## Computed minimum direct gap and effective electron mass of crystals of space group I-42m

Here we have 7 crystals of space group I-42m, and the table gives their minimum direct gap and effective electron mass as we calculate them with BLYP in VASP. We don't relax the structures in these runs. That step uses r2SCAN, a different method, and happens first. We don't compute the mean atomic mass. It follows directly from the chemical formula.

\begin{tabular}{lrrr}
\hline
crystal & minimum direct gap (eV) & mean atomic mass (u) & electron mass (mₑ) \\
\hline
ZnAu2SiS4 & 0.402 & 77 & 0.1 \\
BaNa2SiTe4 & 1.134 & 90 & 0.4 \\
HfZnAu2S4 & 1.152 & 96 & 0.4 \\
BaNa2SiSe4 & 2.330 & 66 & 0.5 \\
LaAl2BiO6 & 2.737 & 50 & 0.3 \\
LaScAl2O6 & 3.083 & 33 & 1.5 \\
LaYAl2O6 & 3.813 & 38 & 0.7 \\
\hline
\end{tabular}

- When the mean atomic mass goes up, the minimum direct gap mostly goes down.
- HfZnAu2S4 breaks this: its mean atomic mass is 96 u against 77 u for ZnAu2SiS4, so it has the higher mean atomic mass, yet its minimum direct gap of 1.152 eV is larger than the 0.402 eV of ZnAu2SiS4.
- The 3 crystals that contain lanthanum have a mean minimum direct gap of 3.211 eV, and the others have one of 1.254 eV.
- LaYAl2O6 has the largest minimum direct gap in the table, 3.813 eV, and ZnAu2SiS4 has the smallest, 0.402 eV.